**Calculated volume per atom and density of crystals of space group Pmm2 that contain platinum**

Consider the following 13 crystals of space group Pmm2 that contain platinum. Their volume per atom and density were calculated using MACE at the MACE-MPA-0 level, and the results are given in the table. The mean atomic mass is not a result of the calculations. It follows directly from the chemical formula.

| crystal | volume per atom (Å³) | density (g/cm³) | mean atomic mass (u) |
|---|---|---|---|
| Ga2Cd3Pt3 | 18.45 | 11.95 | 133 |
| MnCoPt6 | 15.01 | 17.76 | 161 |
| Cu4Ag3Pt | 14.79 | 10.85 | 97 |
| PtRh2Mo | 14.78 | 13.96 | 124 |
| Zn5Pt3 | 14.74 | 12.85 | 114 |
| FeNiPdPt | 13.77 | 12.54 | 104 |
| Co2Ni2PdPt3 | 13.53 | 14.22 | 116 |
| Fe2CoNi2Pt3 | 13.23 | 13.70 | 109 |
| Al6Co2NiCuPt2 | 12.95 | 8.46 | 66 |
| CrFeNiPt | 12.86 | 11.67 | 90 |
| Al8Co3Cu3Pt2 | 12.83 | 7.88 | 61 |
| FeCo2Pt | 12.65 | 12.10 | 92 |
| MnFe2Co7Pt2 | 12.23 | 10.96 | 81 |

Looking down the volume per atom column, the values run from 12.23 Å³ for MnFe2Co7Pt2 up to 18.45 Å³ for Ga2Cd3Pt3. The volume per atom and the mean atomic mass broadly rise together: the crystals with a larger volume per atom are, for the most part, those with a higher mean atomic mass. This does not hold for every pair. Although the volume per atom of Cu4Ag3Pt (14.79 Å³) is larger than that of Co2Ni2PdPt3 (13.53 Å³), the mean atomic mass of Cu4Ag3Pt is lower: 97 u against 116 u. Splitting the table, the mean volume per atom is 13.20 Å³ for the 7 crystals that contain cobalt and 14.90 Å³ for the remaining ones. Compare MnCoPt6 and Cu4Ag3Pt. Their volumes per atom are nearly equal (15.01 Å³ and 14.79 Å³), whereas the mean atomic mass is 161 u for the one and 97 u for the other.